Formation energies of crystals that contain platinum

The table below lists the formation energies of 13 crystals that contain platinum, calculated with PBEsol in Quantum ESPRESSO 7.5. The mean atomic mass needed no calculation beyond the formula.

| crystal | mean atomic mass (u) | formation energy (eV/atom) |
|---|---|---|
| Pt5Rh2Ru7 (P3m1) | 134.9 | 0.02 |
| CoCu3Pt2 (P3m1) | 106.6 | -0.02 |
| Fe2NiPt (P4/mmm) | 91.4 | -0.16 |
| Fe7PdPt8 (Cmmm) | 128.6 | -0.21 |
| AlAg2Pt2As (P4mm) | 118.0 | -0.21 |
| PtSn4 (Ccce) | 134.0 | -0.33 |
| Ni2Pt2Si3Ge (I4mm) | 83.1 | -0.49 |
| Ni3Pd2PtSiGe2 (Pm) | 84.1 | -0.50 |
| Ni3Pt2MoSi6 (P4mm) | 69.2 | -0.50 |
| CoPdPt2Si4 (Pm) | 83.5 | -0.68 |
| NiPtRu2Si4 (Pm) | 71.0 | -0.69 |
| Al4Pt3 (C2/m) | 99.0 | -0.73 |
| Al4CoNiPt2 (P4/mmm) | 77.0 | -0.77 |

The formation energy was highest for Pt5Rh2Ru7 (0.02 eV/atom) and lowest for Al4CoNiPt2 (-0.77 eV/atom). As a tendency, a higher mean atomic mass went with a higher formation energy in this table. Al4Pt3 and Ni2Pt2Si3Ge went against the tendency. The mean atomic mass was higher for Al4Pt3 (99.0 u) than for Ni2Pt2Si3Ge (83.1 u), while the formation energy of Al4Pt3 (-0.73 eV/atom) was lower than that of Ni2Pt2Si3Ge (-0.49 eV/atom). Another case that did not fit was PtSn4 compared with CoCu3Pt2. With 134.0 u, PtSn4 had the higher mean atomic mass of the two (CoCu3Pt2: 106.6 u). Its formation energy, however, was lower, with -0.33 eV/atom for PtSn4 and -0.02 eV/atom for CoCu3Pt2. We split the table into the 5 crystals that contain silicon and the rest. Their mean formation energies were -0.57 eV/atom and -0.30 eV/atom.